### Table of volume per atom and net spin moment per atom for crystals of space group I4/mcm

Calculations with PBE in VASP 6.6.1 yield the volume per atom and net spin moment per atom for 10 crystals of space group I4/mcm. These values make up the table.

\begin{tabular}{lrr}
\hline
crystal & volume per atom (Å³) & net moment per atom (μB) \\
\hline
Li5VP2O9 & 10.0 & 0.118 \\
LuNi9Si4 & 12.2 & 0.000 \\
TiV4Si3 & 13.4 & 0.000 \\
LaGa4Fe9C & 13.5 & 1.052 \\
LaCr9Si4 & 13.7 & 0.000 \\
FeGe2 & 14.5 & 0.000 \\
V4SiSb2 & 16.3 & 0.000 \\
Mn4NiSb2 & 16.8 & 1.967 \\
Fe4NiBi2 & 16.9 & 1.584 \\
Hf4NiBi2 & 22.6 & 0.000 \\
\hline
\end{tabular}

The net spin moment per atom and the volume per atom show no clear relation in this table. Averaged over the 4 crystals that contain nickel, the volume per atom is 17.1 Å³. For the remaining crystals the mean is 13.6 Å³. The volume per atom is largest for Hf4NiBi2 (22.6 Å³). It is smallest for Li5VP2O9 (10.0 Å³).